Mean nearest-neighbour distance, minimum direct gap, ionisation energy and surface energy across films with (10-11) faces, calculated values

The table below lists the mean nearest-neighbour distance, minimum direct gap, ionisation energy and surface energy of 6 films with (10-11) faces, which I calculated with r2SCAN+D3(BJ) in the unnamed code.

```
crystal,crystal structure,film,mean nearest-neighbour distance (Å),minimum direct gap (eV),ionisation energy (eV),surface energy (J/m²)
ZnGeO3(10-11),R-3,4.1 Å,1.88,3.011,6.76,1.10
GaInO3(10-11),R-3,8.6 Å,1.91,1.746,6.56,2.02
Ca2SF2(10-11),P-3m1,9.0 Å,2.30,1.410,2.32,1.48
Al2O3(10-11),R-3c,7.9 Å,1.76,4.684,7.64,2.68
LiNbO3(10-11),R-3,13.0 Å,1.89,4.128,7.69,1.07
MgZn2N2(10-11),P-3m1,7.7 Å,2.06,0.778,4.04,1.43
```

Minimum direct gap and ionisation energy broadly move together. Most crystals with a larger minimum direct gap also have a higher ionisation energy. An example against the trend: Ca2SF2(10-11) has a larger minimum direct gap than MgZn2N2(10-11), 1.410 eV compared with 0.778 eV, and still a lower ionisation energy, 2.32 eV compared with 4.04 eV. No crystal in the table exceeds LiNbO3(10-11) in ionisation energy (7.69 eV), and none falls below Ca2SF2(10-11) (2.32 eV).